Here we look at 6 crystals with the fcc structure. Their product of resistivity and mean free path and Drude plasma energy were calculated with WC, using FLEUR, and are collected in the table. Before these calculations, the structures were relaxed with a different method, PBEsol.

| crystal | resistivity × mean free path (×10⁻¹⁶ Ω m²) | Drude plasma energy (eV) |
|---|---|---|
| Tl | 7.9 | 9.18 |
| Li | 9.3 | 6.68 |
| Rh | 3.2 | 10.23 |
| Cu | 6.5 | 9.08 |
| Ir | 3.7 | 10.71 |
| Al | 5.0 | 12.51 |

The Drude plasma energy ranges from 6.68 eV for Li up to 12.51 eV for Al. On the whole, the product of resistivity and mean free path decreases as the Drude plasma energy increases. Check Al and Rh for yourself. Al has the higher Drude plasma energy (12.51 eV, against 10.23 eV for Rh), yet its product of resistivity and mean free path (5.0 ×10⁻¹⁶ Ω m²) is larger than that of Rh (3.2 ×10⁻¹⁶ Ω m²).